# Volume per atom and density of states near the Fermi level in a set of crystals that contain aluminium

This table gathers calculated volume per atom and density of states near the Fermi level for 9 crystals that contain aluminium. The calculations were done in the unnamed code with HSE06.

```
crystal            volume per atom (Å³)  DOS within 0.2 eV of the Fermi level (states/eV per atom)
Al3CoNi2 (P-3m1)                   11.6                                                       0.49
Cr2Al (I4/mmm)                     12.2                                                       0.46
Ti2AlN (R-3m)                      13.0                                                       0.30
Al2RhIr (Heusler)                  13.2                                                       0.21
Nb2AlC (R-3m)                      14.7                                                       0.44
Al7Ir (Cmmm)                       15.1                                                       0.28
Hf2AlN (R-3m)                      15.7                                                       0.29
Zr2AlN (R-3m)                      16.2                                                       0.31
LaZnAl (P-6m2)                     24.1                                                       0.65
```

LaZnAl has the highest density of states near the Fermi level here, 0.65 states/eV per atom, while Al2RhIr has the lowest density of states near the Fermi level, 0.21 states/eV per atom. We see no clear link between the density of states near the Fermi level and the volume per atom among these crystals. Along Ti2AlN 0.30 states/eV per atom, Zr2AlN 0.31 states/eV per atom, Hf2AlN 0.29 states/eV per atom, where a single element moves down its group, the density of states near the Fermi level follows no steady direction. Taking only the 3 crystals that contain nitrogen, we get a mean density of states near the Fermi level of 0.30 states/eV per atom. The other crystals give 0.42 states/eV per atom.